### Crystals that contain ruthenium: Debye temperature, elastic constant C12, elastic constant C44 and elastic constant C11

Calculations with VASP at the LDA level furnish the Debye temperature, elastic constant C12, elastic constant C44 and elastic constant C11 of the 9 crystals that contain ruthenium collected in the following table.

| crystal | elastic Debye temperature (K) | C12 (GPa) | C44 (GPa) | C11 (GPa) |
|---|---|---|---|---|
| RuO2 (Pa-3) | 731.3 | 239 | 187.2 | 538.4 |
| AlRu2Mo (Heusler) | 448.9 | 233 | 123.4 | 386.2 |
| RhRu3N (Pm-3m) | 547.7 | 191 | 136.4 | 630.7 |
| RuSi (P2_13) | 516.1 | 188 | 146.3 | 334.4 |
| NbAlRu2 (P4/mmm) | 489.4 | 171 | 108.8 | 409.1 |
| AlRu (CsCl type) | 540.0 | 171 | 140.5 | 360.0 |
| AlRu (P2_13) | 466.6 | 167 | 100.0 | 310.7 |
| IrRu (P4/mmm) | 517.3 | 149 | 299.4 | 765.8 |
| RuGe (CsCl type) | 397.6 | 147 | 56.9 | 456.6 |

- The Debye temperature and the elastic constant C44 broadly rise together: where the one is higher, the other is usually higher as well.
- Compare RhRu3N with RuSi. With 547.7 K against 516.1 K, RhRu3N has a higher Debye temperature, yet its elastic constant C44 of 136.4 GPa is lower than the 146.3 GPa of RuSi.
- The extremes of Debye temperature are found in RuO2 (731.3 K) and RuGe (397.6 K).